Computed values of lattice parameter c and formation energy for crystals of space group P-62m that contain silicon

Listed here are 14 crystals of space group P-62m that contain silicon together with their lattice parameter c and formation energy, each value having been calculated at the HSE06 level in the unnamed plane-wave code.

| crystal | c (Å) | formation energy (eV/atom) |
|---|---|---|
| Cu2Si | 2.655 | 0.012 |
| W6Si2Ge | 3.142 | 0.129 |
| Mo6Si2Ge | 3.161 | −0.142 |
| TaMoSi | 3.299 | −0.630 |
| NbMoSi | 3.316 | −0.646 |
| Ta6Si2Ge | 3.405 | −0.421 |
| TiTaSi | 3.553 | −0.719 |
| TiNbSi | 3.558 | −0.784 |
| Pt2Si | 3.585 | −0.810 |
| Ti3Nb3SiGe2 | 3.600 | −0.718 |
| ZrRuSi | 3.664 | −1.104 |
| HfTiSi | 3.666 | −0.828 |
| ZrTiSi | 3.697 | −0.886 |
| Zr3Ti3SiGe2 | 3.760 | −0.887 |

A higher formation energy is usually accompanied by a smaller lattice parameter c in this table. An exception is Ti3Nb3SiGe2 compared with TiNbSi. Its formation energy is higher: −0.718 eV/atom versus −0.784 eV/atom. Its lattice parameter c is larger: 3.600 Å versus 3.558 Å. Those 6 crystals in the table that contain titanium average 3.639 Å in lattice parameter c, while the others average 3.278 Å.